This table gives elastic constant C13, volume per atom, elastic constant C33 and elastic constant C44 for 16 crystals that contain antimony. Calculations done in SevenNet 0.13.0 at the SevenNet-0 level.

```
crystal       structure  C13 (GPa)  volume per atom (Å³)  C33 (GPa)  C44 (GPa)
Ba4BiSb            I4mm      16.69                  45.1         55       8.69
K4NaCuSb2          R-3m       7.49                  34.4         35       2.61
GaIn4Sb3As2       I-4m2      33.76                  32.3         56      16.74
Ga5InSb6             R3      27.17                  31.1         63      13.65
ThSbTe           P4/nmm      47.79                  30.2         98      23.20
ZnSiSb2            P3m1      39.67                  28.5         85       8.07
Al2GaSb2As         P3m1      34.00                  27.8         88      17.58
Al2Ga5Sb4As3        R3m      31.34                  27.3         79      17.42
Ga3SbAs2           P3m1      30.78                  25.7         78      15.38
Ca2SbF           P4/mmm      24.90                  25.5         76      16.66
Al4SbAs2P          P3m1      40.87                  24.3        125      20.53
Al4SbAs2P           R3m      41.23                  24.2        115      20.57
Ga7Sb2P5            R3m      41.09                  22.9        107      19.54
NaPd4Sb2           R-3m      34.77                  20.3         59      10.36
LiMn6In3Sb3       P-6m2      31.31                  17.8        140      30.82
B2SbAs            P-4m2      98.37                  16.1        169      65.48
```

Ba4BiSb has the largest volume per atom in the table, 45.1 Å³. B2SbAs has the smallest, 16.1 Å³. Crystals with a larger volume per atom mostly have a lower elastic constant C33. Not without exceptions. ThSbTe is an exception with respect to NaPd4Sb2. Its volume per atom is larger (30.2 Å³ against 20.3 Å³), but its elastic constant C33 is higher (98 GPa against 59 GPa). Not all of these crystals may be possible to make. Calculations of this kind cannot tell. Some are only known on paper.